For 9 crystals of space group R-3, UPET 0.3.1 calculations at the PET-OMat-S level give the mean nearest-neighbour distance and transverse speed of sound shown below.

| crystal | mean nearest-neighbour distance (Å) | transverse speed of sound (km/s) |
|---|---|---|
| RbAlC2O6 | 1.52 | 3.37 |
| Ti2AlFeO6 | 1.95 | 3.41 |
| Li2NbSbO6 | 1.99 | 4.31 |
| Ba2Zr2Ge3O12 | 2.00 | 2.70 |
| V6WN7 | 2.02 | 3.64 |
| HfCoO3 | 2.05 | 2.71 |
| LaFe2BiO6 | 2.07 | 2.78 |
| LaPb2BiO6 | 2.27 | 2.03 |
| Zr3Hf3AlSn | 2.84 | 2.20 |

Crystals with a higher transverse speed of sound mostly have a smaller mean nearest-neighbour distance. Against this tendency, the transverse speed of sound of Li2NbSbO6 exceeds that of RbAlC2O6 (4.31 km/s against 3.37 km/s), while its mean nearest-neighbour distance is larger: 1.99 Å against 1.52 Å. Another exception: LaFe2BiO6 has a higher transverse speed of sound than Ba2Zr2Ge3O12 (2.78 km/s against 2.70 km/s) and still a larger mean nearest-neighbour distance (2.07 Å against 2.00 Å). The highest transverse speed of sound belongs to Li2NbSbO6 (4.31 km/s), the lowest to LaPb2BiO6 (2.03 km/s).

Whether each of these crystals can be made is not shown by such calculations, and some are known only on paper.